Computed ionisation energy, minimum direct gap and electron affinity for films that contain germanium

The table lists the ionisation energy, minimum direct gap and electron affinity of 8 films that contain germanium, calculated with PBE in CP2K 2026.2. The structures used here come from an earlier relaxation with PBEsol.

| crystal | crystal structure | film | ionisation energy (eV) | minimum direct gap (eV) | electron affinity (eV) |
|---|---|---|---|---|---|
| Si2GeSn(11-20) | R3m | 8.1 Å, H-capped | 4.58 | 1.13 | 3.454 |
| Si2Ge3Sn(010) | Imm2 | 12.1 Å, H-capped | 4.25 | 0.69 | 3.562 |
| SiGe2Sn(11-20) | P3m1 | 6.2 Å, H-capped | 5.08 | 2.10 | 3.190 |
| SiGe3Sn2(010) | Cm | 4.2 Å, H-capped | 4.66 | 2.00 | 2.833 |
| Ge2Sb2Te5(010) | Cm | 6.0 Å | 4.38 | 0.49 | 3.946 |
| SiGe(010) | Cm | 5.9 Å, H-capped | 4.77 | 1.50 | 3.277 |
| Ge3Te2S(010) | Cm | 6.1 Å | 4.64 | 0.67 | 4.123 |
| Ge2TeSe(11-20) | R3m | 6.1 Å | 4.89 | 0.76 | 4.381 |

Minimum direct gap and electron affinity mostly move in opposite directions in this set. Ge2TeSe(11-20) and Ge2Sb2Te5(010) do not follow this: Ge2TeSe(11-20) has the larger minimum direct gap (0.76 eV against 0.49 eV), but its electron affinity is larger (4.381 eV against 3.946 eV). The mean minimum direct gap is 0.64 eV for the 3 crystals that contain tellurium and 1.48 eV for all others.